# Table of formation energy and density for crystals of space group P-3m1

Calculated formation energy and density of 9 crystals of space group P-3m1. Method WC, program SIESTA.

```
crystal,formation energy (eV/atom),density (g/cm³)
Al2InF9,-3.17,3.4
Li2AgHF2,-1.50,4.4
YSc2N3,-2.22,5.0
Sr3ZrTi2O9,-3.44,5.2
RbLiCu2Te2,-0.54,5.5
Cd3Te2S,-0.33,7.0
Hf3Nb2SiN6,-1.51,10.8
Ru5Mo,0.03,12.0
In2Au9Sn,-0.08,16.1
```

Of all entries, In2Au9Sn has the highest density and Al2InF9 the lowest density, with 16.1 g/cm³ and 3.4 g/cm³. Formation energy and density tend to rise together in this table. Li2AgHF2 and Sr3ZrTi2O9 go against this. Li2AgHF2 has the higher formation energy (−1.50 eV/atom against −3.44 eV/atom) but a lower density (4.4 g/cm³ against 5.2 g/cm³). Formation energy hardly separates Li2AgHF2 and Hf3Nb2SiN6 (−1.50 eV/atom, −1.51 eV/atom), but density does (4.4 g/cm³, 10.8 g/cm³).